We report here the maximum shift of a host atom and defect formation energy of 7 point defects in crystals that contain carbon, as calculated at the PBEsol level in the unnamed plane-wave code.

| crystal | crystal structure | defect | max. shift of a host atom (Å) | defect formation energy (eV) |
|---|---|---|---|---|
| Hf2Ti2C3N | R-3m | Hf vacancy, cell of 31 atoms | 0.07 | 8.760 |
| Ta2Nb4C3 | Cm | Nb vacancy (site 3 of 4), cell of 26 atoms | 0.08 | 5.137 |
| Ta2CN | Cmc2_1 | C-on-N antisite, cell of 32 atoms | 0.01 | 2.277 |
| GeC | P6_3mc | Ge-on-C antisite (site 1 of 2), cell of 32 atoms | 0.30 | 2.257 |
| VSiC2 | P3m1 | C vacancy (site 1 of 6), cell of 47 atoms | 0.21 | 0.947 |
| Si3Ge3SnC | Pmm2 | Ge-on-Sn antisite, cell of 32 atoms | 0.15 | −0.343 |
| Si2Ge3C | P3m1 | Ge-on-C antisite, cell of 54 atoms | 0.31 | −2.318 |

The Hf vacancy in Hf2Ti2C3N shows the highest defect formation energy (8.760 eV) and the Ge-on-C antisite in Si2Ge3C the lowest (−2.318 eV). A higher defect formation energy is, on the whole, accompanied by a smaller maximum shift of a host atom. This tendency is not without exceptions. The Ge-on-C antisite in GeC has a higher defect formation energy than the Ge-on-Sn antisite in Si3Ge3SnC (2.257 eV against −0.343 eV), yet its maximum shift of a host atom is larger (0.30 Å against 0.15 Å). The defect formation energy of the C-on-N antisite in Ta2CN (2.277 eV) is close to that of the Ge-on-C antisite in GeC (2.257 eV), whereas their maximum shifts of a host atom differ appreciably (0.01 Å and 0.30 Å). In each case the defect carries no charge, and the energy is referenced to exchange of atoms with the pure elements.